For 13 single layers that contain selenium, the mean nearest-neighbour distance and band gap were calculated with RPBE, using VASP 6.6.1, and the results are collected in the following table.

| crystal | mean nearest-neighbour distance (Å) | band gap (eV) |
|---|---|---|
| In2SeS | 2.64 | 1.390 |
| WTeSe | 2.63 | 1.279 |
| GeSnSe2 | 2.64 | 1.266 |
| SnSeS | 2.68 | 1.032 |
| BiSb3Se6 | 2.78 | 0.697 |
| TiTeSe | 2.67 | 0.281 |
| GeSeS | 2.51 | 0.224 |
| TiSeS | 2.49 | 0.000 |
| WSeS | 2.49 | 0.000 |
| HfSnSe4 | 2.73 | 0.000 |
| ReTeSe | 2.60 | 0.000 |
| SnTeSe | 2.92 | 0.000 |
| NbSnSe4 | 2.66 | 0.000 |

If the crystals are sorted by mean nearest-neighbour distance, the values of band gap show no recognisable trend. Although the mean nearest-neighbour distance is almost equal for SnSeS (2.68 Å) and TiTeSe (2.67 Å), a clear difference in band gap is found, 1.032 eV compared with 0.281 eV.